A table of Debye temperature and elastic constant C33 for elemental crystals

The table lists the Debye temperature and elastic constant C33 of 10 elemental crystals, calculated with r2SCAN in the unnamed plane-wave code.

```
crystal,structure,elastic Debye temperature (K),C33 (GPa)
Te,P3_221,136,59.44
Au,P6_3/mmc,137,188.79
Ag,P6_3/mmc,221,166.73
Ag,hcp,221,169.24
Zr,hcp,291,169.51
Re,hcp,398,701.10
Mg,hcp,419,76.70
Ir,fcc,445,636.45
Be,hcp,1514,397.26
C,I4/mmm,2067,1247.85
```

Crystals with a higher elastic constant C33 tend to have a higher Debye temperature as well. One departure from this trend concerns Au and Mg. Although the elastic constant C33 of Au is higher (188.79 GPa versus 76.70 GPa), its Debye temperature is lower (137 K versus 419 K). Among these crystals, the Debye temperature is highest for C (2067 K) and lowest for Te (136 K).